This table covers 12 crystals that contain sulfur. Their shear modulus, longitudinal speed of sound and transverse speed of sound were calculated with PBE using the unnamed plane-wave code.

```
crystal           shear modulus (GPa)  longitudinal speed of sound (km/s)  transverse speed of sound (km/s)
Sn2SeS3 (R-3m)                  23.23                                3.86                             2.272
Hf3TiS8 (Pmm2)                  10.04                                2.56                             1.514
Sn4Se7S (R3m)                   19.64                                3.30                             1.926
Sn4Se5S3 (Cm)                   21.02                                3.50                             2.052
ScBSO2 (Cc)                     46.29                                7.45                             3.841
Sn2SeS (R-3m)                   29.93                                4.07                             2.336
Cr2CdS4 (spinel)                31.97                                5.47                             2.767
FeTeS (Pmn2_1)                  86.02                                5.77                             3.540
ZnCdSiS4 (Imma)                 25.12                                5.17                             2.512
CdHgTeS (P-4m2)                 13.31                                3.07                             1.456
CrAlCdS4 (Imma)                 33.91                                5.72                             2.969
Ti2Pb2SO5 (Amm2)                22.30                                3.72                             1.858
```

- In this set the shear modulus is highest for FeTeS (86.02 GPa) and lowest for Hf3TiS8 (10.04 GPa).
- The shear modulus and the longitudinal speed of sound mostly rise together in this table.
- Against the trend, Sn2SeS combines a higher shear modulus than ZnCdSiS4 (29.93 GPa versus 25.12 GPa) with a lower longitudinal speed of sound (4.07 km/s versus 5.17 km/s).